## Density, lattice parameter a and band gap of crystals of space group C222_1, calculated values

The table below gives the density, lattice parameter a and band gap of 6 crystals of space group C222_1, as calculated with PBEsol in SIESTA. The column of mean atomic mass is derived from the chemical formulae rather than from the calculations.

```
crystal    density (g/cm³)   a (Å)  mean atomic mass (u)  band gap (eV)
GePb3C2               8.69  5.7421                 119.7           0.00
SnPb3C2               8.60  5.9731                 127.4           0.00
SrMnO3                5.46  5.4396                  38.1           0.47
AlGaInAs3             4.86  5.8269                  72.7           0.59
Ba2Si3Ge              4.66  6.5647                  71.9           0.00
Li2AlGaO4             3.30  7.3770                  21.8           3.77
```

Of the crystals in the table, Li2AlGaO4 has the largest lattice parameter a, at 7.3770 Å, and SrMnO3 the smallest, at 5.4396 Å. In general, a higher density is accompanied by a smaller lattice parameter a, though the relation is not strict. An exception is found in GePb3C2 and SrMnO3. The density of GePb3C2 is higher (8.69 g/cm³ against 5.46 g/cm³), but its lattice parameter a, at 5.7421 Å, is larger than that of SrMnO3, at 5.4396 Å.